We report the calculated Young's modulus and c-axis Drude plasma energy of 7 crystals that contain indium. All values come from PBEsol runs in the unnamed code.

\begin{tabular}{lrrr}
\hline
crystal & structure & Young's modulus (GPa) & c-axis Drude plasma energy (eV) \\
\hline
SrMg2AlIn & I4mm & 31.3 & 4.814 \\
InAgAu2 & P3m1 & 55.5 & 6.924 \\
In3NiAg & P3m1 & 92.3 & 4.535 \\
In2Cu2Au & P3m1 & 101.3 & 5.716 \\
In2Co & I4/mcm & 108.5 & 4.084 \\
In2Ni2Au & P3m1 & 117.5 & 4.154 \\
InPd5 & R32 & 145.5 & 3.543 \\
\hline
\end{tabular}

The Young's modulus spans from 31.3 GPa for SrMg2AlIn to 145.5 GPa for InPd5. In most cases, the Young's modulus is lower where the c-axis Drude plasma energy is higher. InAgAu2 departs from this trend: its c-axis Drude plasma energy of 6.924 eV exceeds the 4.814 eV of SrMg2AlIn, yet its Young's modulus of 55.5 GPa is higher than the 31.3 GPa of SrMg2AlIn.